**Computed minimum direct gaps of crystals of three elements**

The table lists minimum direct gaps for 12 crystals of three elements, calculated at the PBEsol level with PySCF. Before these calculations, all structures had been relaxed with r2SCAN. Values of mean atomic mass come from the chemical formula rather than from the calculations.

| crystal | minimum direct gap (eV) | mean atomic mass (u) |
|---|---|---|
| BaZrN2 (P4/nmm) | 0.9 | 64.1 |
| Ca3ZnO4 (Pm-3m) | 1.0 | 31.2 |
| SrSnO3 (I4/mcm) | 1.7 | 50.9 |
| SrZn2P2 (P-3m1) | 0.8 | 56.1 |
| TiSiC2 (P3m1) | 1.3 | 25.0 |
| Zn4SeS3 (P3m1) | 1.5 | 54.6 |
| BaTiO3 (P4mm) | 2.2 | 46.6 |
| Sc3InN4 (I4/mmm) | 0.6 | 38.2 |
| Pb6SeS5 (P2/m) | 0.3 | 123.5 |
| SrZn2N2 (P-3m1) | 0.4 | 49.3 |
| Tl2PtCl6 (Fm-3m) | 1.5 | 90.7 |
| Zn2SeS (P3m1) | 1.3 | 60.4 |

The minimum direct gap and the mean atomic mass show no clear relation in this table. The 3 crystals that contain oxygen have a mean minimum direct gap of 1.6 eV, the others one of 1.0 eV. BaTiO3 has the largest minimum direct gap in the table (2.2 eV), and Pb6SeS5 has the smallest minimum direct gap (0.3 eV).